# Films with (100) faces, ionisation energy, band gap, surface energy and electron affinity

This page lists the ionisation energy, band gap, surface energy and electron affinity of 16 films with (100) faces. I calculated all values with PBE in Quantum ESPRESSO 7.5.

\begin{tabular}{lrrrrrr}
\hline
crystal & crystal structure & film & ionisation energy (eV) & band gap (eV) & surface energy (J/m²) & electron affinity (eV) \\
\hline
Al2GaAs2P(100) & I-4m2 & 6.0 Å & 5.285 & 0.308 & 0.8 & 4.98 \\
KLaPdO3(100) & C2/m & 6.5 Å & 2.885 & 0.351 & 0.5 & 2.53 \\
SrAgSeF(100) & P4/nmm & 6.3 Å & 3.646 & 0.565 & 0.6 & 3.08 \\
Pb5SeS4(100) & C2/m & 6.2 Å & 4.674 & 0.732 & 0.4 & 3.94 \\
TiSiO4(100) & Cmmm & 15.7 Å & 7.468 & 0.949 & 0.6 & 6.52 \\
AlGa2P3(100) & Cmc2\_1 & 5.8 Å & 5.698 & 1.219 & 0.7 & 4.48 \\
Na2Ag2TeO(100) & Cmm2 & 16.3 Å & 4.220 & 1.566 & 0.2 & 2.65 \\
Al4N3F3(100) & C2 & 16.4 Å & 4.752 & 1.607 & 1.7 & 3.15 \\
Pb3SeS2(100) & Imm2 & 4.3 Å & 4.951 & 1.739 & 0.2 & 3.21 \\
GaIn2AsP2(100) & Imm2 & 4.2 Å & 5.342 & 1.800 & 0.4 & 3.54 \\
Ga3In2P5(100) & Imm2 & 4.0 Å & 5.566 & 1.866 & 0.5 & 3.70 \\
NaTaO3(100) & Cmcm & 10.8 Å & 7.042 & 3.517 & 0.3 & 3.52 \\
ZrO2(100) & I4\_1/amd & 8.1 Å & 6.733 & 3.787 & 0.8 & 2.95 \\
MgZnF4(100) & P-42\_1m & 9.5 Å & 8.953 & 4.591 & 0.5 & 4.36 \\
KClO3(100) & Pnma & 20.7 Å & 6.510 & 5.356 & 0.1 & 1.15 \\
SiO2(100) & P4\_12\_12 & 5.1 Å & 8.497 & 5.673 & 0.6 & 2.82 \\
\hline
\end{tabular}

As a rule, the higher the ionisation energy, the larger the band gap, although the trend is not strict. TiSiO4(100) does not fit the trend. Compared with GaIn2AsP2(100), its ionisation energy is higher (7.468 eV against 5.342 eV), while its band gap is smaller (0.949 eV against 1.800 eV). Band gap ranges from 0.308 eV for Al2GaAs2P(100) up to 5.673 eV for SiO2(100).